For 10 films with (11-20) faces, the table gives the ionisation energy, band gap and electron affinity as calculated with PBE using GPAW 26.7.0. Before these calculations, the structures had been relaxed with PBEsol.

```
crystal           crystal structure    film  ionisation energy (eV)  band gap (eV)  electron affinity (eV)
AlGa2As2P(11-20)               P3m1   5.9 Å                    5.24           0.30                     4.9
B2SbAs(11-20)                   R3m   7.1 Å                    4.96           0.32                     4.6
KMgAs(11-20)                 P6_3mc   8.9 Å                    2.50           0.57                     1.9
GeTe(11-20)                     R3m  10.4 Å                    4.58           0.57                     4.0
Ga3AsP2(11-20)                 P3m1   7.8 Å                    5.22           1.13                     4.1
GaP(11-20)                 wurtzite   9.6 Å                    5.42           1.64                     3.8
MgZnO2(11-20)                  P3m1   8.2 Å                    5.71           2.17                     3.5
LiAgCl2(11-20)                 R-3m   5.6 Å                    5.29           2.25                     3.0
ZnHgS2(11-20)                  P3m1   3.9 Å                    6.03           2.38                     3.7
CsBrF6(11-20)                   R-3  11.9 Å                    8.21           3.88                     4.3
```

The ionisation energy and the band gap mostly rise together across the table. Compared with KMgAs(11-20), AlGa2As2P(11-20) has the higher ionisation energy (5.24 eV against 2.50 eV) and still the smaller band gap (0.30 eV against 0.57 eV). CsBrF6(11-20) has the largest band gap in the table (3.88 eV). The smallest belongs to AlGa2As2P(11-20) (0.30 eV). The 4 crystals that contain arsenic have a mean band gap of 0.58 eV. The others average 2.15 eV. With almost equal ionisation energy, 5.24 eV for AlGa2As2P(11-20) and 5.29 eV for LiAgCl2(11-20), the two differ clearly in band gap: 0.30 eV against 2.25 eV.